### Values of density and maximum zone-centre phonon frequency without LO shift obtained for crystals of space group P4_2/mnm

Using UPET 0.3.1 with PET-OMAD-S, the density and maximum zone-centre phonon frequency without LO shift were computed for 18 crystals of space group P4_2/mnm. The table below summarises the results.

\begin{tabular}{lrr}
\hline
crystal & density (g/cm³) & max. phonon at Γ, no LO shift (cm⁻¹) \\
\hline
WO2 & 10.882 & 736.3 \\
In3Os & 9.977 & 232.3 \\
HfO2 & 9.415 & 772.3 \\
WSe2 & 9.011 & 302.9 \\
WS2 & 7.611 & 499.1 \\
GeO2 & 6.149 & 809.5 \\
GaN & 5.836 & 715.6 \\
CuO & 5.694 & 534.0 \\
ZnO & 5.472 & 566.9 \\
CdF2 & 5.435 & 449.3 \\
ZnF2 & 4.922 & 501.6 \\
InP & 4.514 & 338.2 \\
TiO2 & 4.285 & 779.2 \\
SiO2 & 4.229 & 911.3 \\
GaP & 3.947 & 382.7 \\
AlAs & 3.525 & 369.9 \\
TiS2 & 3.280 & 397.7 \\
AlN & 3.122 & 793.6 \\
\hline
\end{tabular}

No crystal in the table exceeded WO2 in density (10.882 g/cm³), and none fell below AlN (3.122 g/cm³). Knowing the maximum zone-centre phonon frequency without LO shift of a crystal in this table gave little indication of its density. Along the series WO2 10.882 g/cm³, WS2 7.611 g/cm³, WSe2 9.011 g/cm³, steps down the group did not all move the density in the same direction. With almost the same maximum zone-centre phonon frequency without LO shift (772.3 cm⁻¹ against 779.2 cm⁻¹), HfO2 and TiO2 still differed markedly in density (9.415 g/cm³ against 4.285 g/cm³).